# Work function, mean nearest-neighbour distance, band gap and surface energy of films that contain phosphorus

Calculated values of work function, mean nearest-neighbour distance, band gap and surface energy are given below for 9 films that contain phosphorus. All were obtained with PBE using VASP.

```
crystal	crystal structure	film	work function (eV)	mean nearest-neighbour distance (Å)	band gap (eV)	surface energy (J/m²)
Al2PN(10-10)	R-3m	5.5 Å	4.662	1.96	0.000	0.31
AlB2AsP2(11-20)	P3m1	5.2 Å	5.250	2.03	0.000	0.98
ZrNiP2(100)	P4/nmm	3.6 Å	4.494	2.30	0.000	1.38
GaRu2P(100)	P2_1	4.8 Å	4.604	2.36	0.000	1.33
NbMnP(010)	Pnma	3.6 Å	4.269	2.42	0.000	2.36
WP2(100)	C2/m	7.4 Å	4.714	2.43	0.000	1.53
Ga2SbP(11-20)	R-3m	3.7 Å	4.845	2.45	0.000	0.37
WP(100)	Pnma	11.4 Å	4.919	2.46	0.000	2.24
LaY3P4(100)	I4/mmm	5.8 Å	3.697	2.78	0.000	0.65
```

No systematic connection is found between the mean nearest-neighbour distance and the surface energy of the crystals listed.